The following table gives the Young's modulus and volume per atom of 18 crystals of space group P1, as calculated in UPET with PET-OMat-S+D3(BJ).

| crystal | Young's modulus (GPa) | volume per atom (Å³) |
|---|---|---|
| Bi6Sb2Te10SeS | 44.6 | 32.498 |
| Al5Ga3Sb7As | 75.3 | 28.235 |
| BiSb5Te3Se4S2 | 44.1 | 27.960 |
| Ga2TeSe2 | 52.3 | 26.692 |
| Zn3Cd8HgSe10S2 | 44.8 | 26.582 |
| Ga5Sb3AsP | 86.9 | 25.621 |
| AlGa2In3As6 | 76.9 | 25.572 |
| Mg3Zn5Te2Se6 | 51.5 | 25.311 |
| Al5GaSb2As4 | 90.3 | 24.764 |
| AlGaInAs3 | 83.7 | 24.585 |
| Mg5ZnHg2Se4S4 | 45.0 | 24.420 |
| Ga5Sb2AsP2 | 96.4 | 23.840 |
| MgZn2HgSe2S2 | 55.3 | 23.258 |
| Ga12BiSb2As3P6 | 92.5 | 23.115 |
| Al12BiSb2As3P6 | 91.5 | 23.036 |
| Zn10TeSe3S6 | 79.0 | 21.153 |
| TaNbSb2 | 170.0 | 20.783 |
| Si3GeSn2C4 | 246.1 | 13.976 |

The highest Young's modulus in the table belongs to Si3GeSn2C4 (246.1 GPa), and the lowest belongs to BiSb5Te3Se4S2 (44.1 GPa). In most cases, a larger volume per atom goes together with a lower Young's modulus.

Compare Ga5Sb3AsP and Mg5ZnHg2Se4S4: the volume per atom is larger for Ga5Sb3AsP (25.621 Å³ as opposed to 24.420 Å³), yet the Young's modulus of Ga5Sb3AsP is higher, at 86.9 GPa against 45.0 GPa. Taking the 8 crystals that contain selenium as one group, their mean Young's modulus is 52.1 GPa. The remaining crystals have a mean of 111.0 GPa. Although Zn10TeSe3S6 and TaNbSb2 share almost the same volume per atom (21.153 Å³ against 20.783 Å³), the Young's modulus of Zn10TeSe3S6 is 79.0 GPa and that of TaNbSb2 is 170.0 GPa.